### Computed values of Poisson's ratio, Young's modulus and heat capacity at 300 K for crystals of space group Fm-3m

The Poisson's ratio, Young's modulus and heat capacity at 300 K of 14 crystals of space group Fm-3m were obtained from PBEsol calculations run in VASP, and the results are tabulated here. No calculation was needed for the mean atomic mass, which followed from the formula.

| crystal | mean atomic mass (u) | Poisson's ratio | Young's modulus (GPa) | isobaric heat capacity at 300 K (J/(K·mol of atoms)) |
|---|---|---|---|---|
| TaW3 | 183.12 | 0.3066 | 344.75 | 24.1 |
| W3Mo | 161.87 | 0.2946 | 388.99 | 24.0 |
| KW3 | 147.65 | 0.3535 | 152.88 | 25.2 |
| BaSr3 | 100.05 | 0.2668 | 16.48 | 26.2 |
| NbMo3 | 95.19 | 0.3095 | 294.11 | 23.6 |
| Sr6SnPbO2 | 88.36 | 0.1819 | 90.92 | 24.3 |
| Cu6AuPd | 85.58 | 0.3332 | 174.34 | 24.5 |
| NaTl2RhF6 | 64.86 | 0.3207 | 54.34 | 23.5 |
| Cr3Mo | 62.98 | 0.3061 | 322.10 | 23.0 |
| LaMg3 | 52.96 | 0.2182 | 67.26 | 24.5 |
| Sc6InSnC2 | 52.73 | 0.1774 | 208.11 | 22.0 |
| Cs2NaScF6 | 44.78 | 0.2738 | 53.80 | 23.6 |
| Sr2RuH6 | 31.37 | 0.2377 | 82.75 | 12.8 |
| Mg2RuH6 | 17.30 | 0.2182 | 137.94 | 13.2 |

No crystal in the table had a heat capacity at 300 K above that of BaSr3, which was 26.2 J/(K·mol of atoms), or below that of Sr2RuH6, which was 12.8 J/(K·mol of atoms). Where the mean atomic mass was higher, the heat capacity at 300 K was usually higher too. The tendency did not hold for NbMo3 and LaMg3. NbMo3 had a mean atomic mass of 95.19 u and a heat capacity at 300 K of 23.6 J/(K·mol of atoms), while LaMg3 had 52.96 u and 24.5 J/(K·mol of atoms), so the higher mean atomic mass came with the lower heat capacity at 300 K.

Calculations of this kind did not show whether all of these crystals can be made, and some of them exist only on paper.